The numbers in this table are calculated, not measured: maximum shift of a host atom and defect formation energy for 18 point defects in crystals that contain phosphorus, from PBE runs in GPAW 26.7.0.

| crystal | crystal structure | defect | max. shift of a host atom (Å) | defect formation energy (eV) |
|---|---|---|---|---|
| Al2PN | R3m | P interstitial, cell of 29 atoms | 1.1 | 1.93 |
| Al5As4P | R3m | P interstitial, cell of 31 atoms | 1.1 | 2.60 |
| InP | I-4m2 | P interstitial, −1.5% biaxial strain in the (001) plane, cell of 33 atoms | 0.9 | 3.15 |
| LiP5 | Pna2_1 | P vacancy (site 1 of 5), cell of 23 atoms | 0.7 | 1.22 |
| LiBeP | P4/nmm | Be interstitial, cell of 49 atoms | 0.4 | 3.76 |
| Ca3PI3 | Pm-3m | I-on-P antisite, cell of 28 atoms | 0.4 | 0.03 |
| TaP2 | I4/mmm | P vacancy, cell of 26 atoms | 0.4 | -0.55 |
| B6P | R-3m | B interstitial, cell of 29 atoms | 0.3 | 5.32 |
| Al4As3P | Pmm2 | P vacancy, cell of 31 atoms | 0.3 | 4.28 |
| Li3Be4AgP4 | I4mm | P vacancy (site 2 of 3), cell of 23 atoms | 0.2 | 3.31 |
| Al3As2P | Cm | Al vacancy (site 4 of 6), cell of 35 atoms | 0.2 | 4.27 |
| Al3InP4 | Amm2 | P-on-In antisite, cell of 32 atoms | 0.2 | 1.97 |
| BP | wurtzite | B-on-P antisite, cell of 36 atoms | 0.1 | 3.96 |
| GeP | – | Ge-on-P antisite (site 3 of 3), sheet, cell of 36 atoms | 0.1 | 1.30 |
| LiFeP | P4/nmm | Li-on-Fe antisite, cell of 24 atoms | 0.1 | 0.67 |
| AlCuGe2P4 | I-4 | P-on-Al antisite, cell of 32 atoms | 0.1 | 2.56 |
| AlP | zinc blende | Al interstitial, cell of 55 atoms | 0.1 | 3.73 |
| Al2AsP | P-4m2 | P-on-As antisite, cell of 32 atoms | 0.1 | -0.31 |

Of all crystals in the table, the B interstitial in B6P has the highest defect formation energy (5.32 eV) and the P vacancy in TaP2 the lowest defect formation energy (-0.55 eV). We see no clear connection between defect formation energy and maximum shift of a host atom for these crystals.